### Point defects in crystals that contain carbon, with calculated maximum shift of a host atom, defect formation energy and outward shift of the neighbours

The table lists maximum shift of a host atom, defect formation energy and outward shift of the neighbours for 14 point defects in crystals that contain carbon. All values were calculated with MACE-MPA-0 in MACE 0.3.16.

| crystal | crystal structure | defect | max. shift of a host atom (Å) | defect formation energy (eV) | mean outward shift of neighbours (Å) |
|---|---|---|---|---|---|
| NbSiC2 | P3m1 | C-on-Si antisite, cell of 36 atoms | 0.4 | 4.147 | -0.270 |
| GeC | R3m | C vacancy (site 5 of 5), cell of 29 atoms | 0.1 | 2.087 | -0.072 |
| Zr3Hf3CN5 | Cm | C-on-N antisite (site 5 of 5), cell of 36 atoms | 0.0 | 1.574 | -0.003 |
| TaNb5C2N4 | Cm | N vacancy (site 3 of 4), cell of 23 atoms | 0.1 | 1.923 | -0.002 |
| Nb2CS | P6_3/mmc | Nb vacancy, cell of 31 atoms | 0.1 | 2.480 | 0.001 |
| Ti2CN | Pmm2 | C-on-N antisite, cell of 32 atoms | 0.0 | 2.356 | 0.011 |
| TiTa2NbC4 | R3m | C vacancy (next to 6 Ta), cell of 31 atoms | 0.1 | 0.426 | 0.026 |
| LaC2 | I4/mmm | La vacancy, cell of 23 atoms | 0.1 | 5.002 | 0.051 |
| HfSi7C8 | Pm | C vacancy (site 7 of 8), cell of 31 atoms | 0.5 | 0.851 | 0.059 |
| ZrHf2CN2 | P3m1 | Zr vacancy, cell of 23 atoms | 0.1 | 4.340 | 0.075 |
| Ti4C3N | R-3m | Ti vacancy (next to 3 C and 3 N), cell of 31 atoms | 0.1 | 6.435 | 0.083 |
| HfC | I4/mmm | Hf vacancy, −0.8% biaxial strain in the (001) plane, cell of 31 atoms | 0.1 | 6.021 | 0.089 |
| GePbC2 | P3m1 | Pb vacancy (site 1 of 2), cell of 31 atoms | 0.2 | 2.868 | 0.106 |
| Si2Ge3C3 | P3m1 | C vacancy (site 1 of 3), cell of 31 atoms | 0.3 | 0.655 | 0.153 |

For defect formation energy, the top value is 6.435 eV, for the Ti vacancy in Ti4C3N. The bottom value is 0.426 eV, for the C vacancy in TiTa2NbC4. The defect formation energy does not follow the outward shift of the neighbours in any clear way in these data.

Defects: neutral. Reference for exchanged atoms: the pure elements.